Calculated minimum direct gap and effective electron mass of crystals of four elements

We calculated the minimum direct gap and effective electron mass of 6 crystals of four elements with mBJ, using VASP, and collected the results in this table. The structures used here come from an earlier relaxation with r2SCAN+rVV10. No calculation is needed for the mean atomic mass, since the formula fixes it.

```
crystal            minimum direct gap (eV)  mean atomic mass (u)  electron mass (mₑ)
GeSnTeSe (Pmc2_1)                    0.948                    99                0.26
NbPb2BiO6 (Pmm2)                     2.469                    81                1.77
GeSnPb2F8 (P4mm)                     4.330                    63                0.75
InB2PN2 (Amm2)                       1.550                    33                0.54
GaB2PN2 (Amm2)                       1.750                    25                0.51
AlB2PN2 (Amm2)                       1.599                    18                0.51
```

In most cases, the crystals with a larger minimum direct gap also show a larger effective electron mass. GaB2PN2 and InB2PN2 go against the trend. With 1.750 eV against 1.550 eV, GaB2PN2 has the larger minimum direct gap, yet its effective electron mass of 0.51 mₑ is smaller than the 0.54 mₑ of InB2PN2. At 1.77 mₑ, the effective electron mass of NbPb2BiO6 is the largest effective electron mass here. The smallest effective electron mass is that of GeSnTeSe, at 0.26 mₑ. Not all of these crystals are necessarily possible to make. Calculations of this kind can't tell, and some of them exist only on paper.